For 10 crystals with the Heusler structure I calculated the volume per atom and density with MACE-MPA-0, using MACE. The results are in the table below. I took the mean atomic mass straight from the formula, not from the calculations.

| crystal | volume per atom (Å³) | density (g/cm³) | mean atomic mass (u) |
|---|---|---|---|
| InAg2Au | 18.983 | 11.54 | 131.88 |
| MnCo2Pb | 14.496 | 10.88 | 95.00 |
| AlCu2Pt | 13.530 | 10.71 | 87.29 |
| Ti2CdHg | 18.986 | 8.94 | 102.18 |
| ZrCu2Ag | 16.081 | 8.42 | 81.55 |
| AlCu2Ru | 13.005 | 8.14 | 63.79 |
| TiInNi2 | 14.383 | 8.08 | 70.02 |
| TiBeCo2 | 10.922 | 6.64 | 43.69 |
| Ti2AlMo | 15.549 | 5.84 | 54.67 |
| LiIn2Sn | 25.600 | 5.76 | 88.82 |

Crystals with a higher mean atomic mass mostly have a larger volume per atom as well, though not in every case. One case against the trend: for AlCu2Pt the mean atomic mass is 87.29 u and the volume per atom is 13.530 Å³, for Ti2AlMo the mean atomic mass is 54.67 u and the volume per atom is 15.549 Å³. The higher mean atomic mass here comes with the smaller volume per atom. Averaged over the 3 crystals that contain indium, the volume per atom is 19.655 Å³, against 14.653 Å³ for the rest.